Here are the substitution energy and maximum atomic spin moment I calculated for 7 indium-doped crystals, using PBEsol as implemented in GPAW 26.7.0.

```
crystal  crystal structure                      defect  substitution energy (eV)  max. spin moment of an atom (μB)
ZnN2O6                Pa-3  In-doped, cell of 36 atoms                      1.56                             0.042
BaSnF6                 R-3  In-doped, cell of 32 atoms                      4.05                             0.107
TiZnO3                C2/m  In-doped, cell of 30 atoms                      1.03                             0.154
MgSe2O5               Pbcn  In-doped, cell of 32 atoms                      0.74                             0.166
Al9Co7               Pm-3m  In-doped, cell of 32 atoms                      1.70                             0.360
TiAlCo4              F-43m  In-doped, cell of 24 atoms                      0.90                             0.580
AlFe3                Fm-3m  In-doped, cell of 32 atoms                      1.61                             2.379
```

Of all the crystals in the table, In-doped AlFe3 has the largest maximum atomic spin moment, at 2.379 μB, while In-doped ZnN2O6 has the smallest, at 0.042 μB. I looked for a link between the substitution energy and the maximum atomic spin moment, but within this table there is none that stands out. The mean maximum atomic spin moment is 1.106 μB for the 3 crystals that contain aluminium and 0.117 μB for all the others.

These are neutral defects, and their energies assume the atoms are exchanged with the pure elements.